Calculations with PBE in CP2K 2026.2 gave the formation energy and mean nearest-neighbour distance shown here for 9 crystals that contain lanthanum. Unlike the other quantities, the mean atomic mass requires no calculation beyond the formula.

| crystal | structure | formation energy (eV/atom) | mean nearest-neighbour distance (Å) | mean atomic mass (u) |
|---|---|---|---|---|
| KLaTi2O6 | Amm2 | -3.0307 | 2.0607 | 37.0 |
| La2CrO6 | I-42m | -2.7539 | 2.0053 | 47.3 |
| La2YGaO6 | R-3 | -2.9764 | 2.1293 | 53.2 |
| La3YO6 | Cm | -3.3580 | 2.3543 | 60.2 |
| LaS | rock salt | -2.1617 | 2.9471 | 85.5 |
| LaRh2Ge2 | I4/mmm | -0.8606 | 2.6525 | 98.0 |
| La2AlPtSn2 | Imm2 | -0.7331 | 2.8948 | 122.9 |
| LaGaBi2Br3 | P4/mmm | -0.6524 | 3.0214 | 123.8 |
| LaPt2Sn | P4/mmm | -0.6602 | 3.0723 | 161.9 |

Across the table, the mean nearest-neighbour distance ranges from 2.0053 Å for La2CrO6 to 3.0723 Å for LaPt2Sn. Where the mean atomic mass is higher, the mean nearest-neighbour distance is mostly larger as well. Against the trend, La2CrO6, although its mean atomic mass (47.3 u) is higher than that of KLaTi2O6 (37.0 u), has a mean nearest-neighbour distance of 2.0053 Å, which is smaller than the 2.0607 Å of KLaTi2O6.